What the table holds is the electronic permittivity, static permittivity and minimum optical phonon frequency of 8 crystals of space group P2_1 that contain oxygen, and every value comes from a PBEsol calculation run in VASP 6.6.1.

| crystal | electronic relative permittivity | static relative permittivity | min. optical phonon at Γ (cm⁻¹) |
|---|---|---|---|
| TiNbNO3 | 9.039 | 28.8 | 148 |
| YNbO4 | 5.684 | 25.0 | 115 |
| ZrNbNO3 | 7.389 | 24.1 | 133 |
| YTaO4 | 5.315 | 23.3 | 124 |
| HfNbNO3 | 7.139 | 22.7 | 126 |
| ScTaO4 | 5.623 | 22.1 | 122 |
| CsPH2O4 | 2.450 | 7.6 | 37 |
| AlNO4 | 2.735 | 6.3 | 66 |

Of all the crystals here, TiNbNO3 gives the highest static permittivity, 28.8, and AlNO4 the lowest static permittivity, 6.3. As a rough rule in this table, a higher static permittivity goes along with a higher electronic permittivity, with some exceptions. Take YNbO4 and ZrNbNO3, though. The static permittivity of YNbO4 is higher, 25.0 to 24.1, but its electronic permittivity, at 5.684, is lower than the 7.389 of ZrNbNO3. On average, the 4 crystals that contain niobium come to a static permittivity of 25.1, while the remaining crystals average 14.8.